# Calculated volume per atom and effective hole mass of crystals of four elements

The following table holds results for 8 crystals of four elements, namely their volume per atom and effective hole mass. These were computed with LDA in Quantum ESPRESSO.

```
crystal             volume per atom (Å³)  hole mass (mₑ)
CaCdSi2O6 (C2/c)                    11.7           2.276
Mg2TiGeO6 (R3)                       9.7           1.554
La2ScGaO6 (P4/mmm)                  12.0           0.776
ScAlGaN3 (P3m1)                      9.4           0.710
HfTiPb2O6 (P4/m)                    12.6           0.412
AlGaHgS4 (I-4)                      21.3           0.390
Zn2GeSe2S2 (P-42m)                  21.3           0.344
GaIn7As2P6 (Pm)                     24.6           0.079
```

The volume per atom ranges from 9.4 Å³ for ScAlGaN3 to 24.6 Å³ for GaIn7As2P6. As a general tendency, the effective hole mass and the volume per atom move in opposite directions: crystals whose effective hole mass is larger usually have a smaller volume per atom. One exception is CaCdSi2O6 compared with ScAlGaN3: its effective hole mass is larger, 2.276 mₑ against 0.710 mₑ, but its volume per atom of 11.7 Å³ is larger than the 9.4 Å³ of ScAlGaN3.